## Mean nearest-neighbour distance and degree of spin polarisation near the Fermi level for a set of crystals of space group P4/mmm

For 11 crystals of space group P4/mmm, we calculated the mean nearest-neighbour distance and degree of spin polarisation near the Fermi level with PBE as implemented in VASP.

```
crystal,mean nearest-neighbour distance (Å),degree of spin polarisation (%)
KTi2FeO6,2.0771,93
Mn5Pt2Re,2.6292,6
Mn2HgSi,2.5578,44
MnAlRu6,2.6466,6
Sr2TiTaSe6,2.7088,10
Nb2FeRu,2.6880,33
FeMo,2.5924,17
Cd2Co6CN,2.0811,47
AlNi6Cu,2.5117,46
K2FeAuH6,1.9196,81
La2TiMnO6,2.1056,37
```

- The largest mean nearest-neighbour distance in the table belongs to Sr2TiTaSe6, at 2.7088 Å, and the smallest mean nearest-neighbour distance to K2FeAuH6, at 1.9196 Å.
- There is a tendency for the degree of spin polarisation near the Fermi level to be lower where the mean nearest-neighbour distance is larger.
- The tendency does not hold for Nb2FeRu and Mn5Pt2Re. Although Nb2FeRu has a larger mean nearest-neighbour distance, 2.6880 Å compared with 2.6292 Å, its degree of spin polarisation near the Fermi level of 33 % is higher than the 6 % of Mn5Pt2Re.
- Despite a similar mean nearest-neighbour distance, 2.0771 Å for KTi2FeO6 and 2.0811 Å for Cd2Co6CN, the two crystals differ clearly in degree of spin polarisation near the Fermi level: 93 % against 47 %.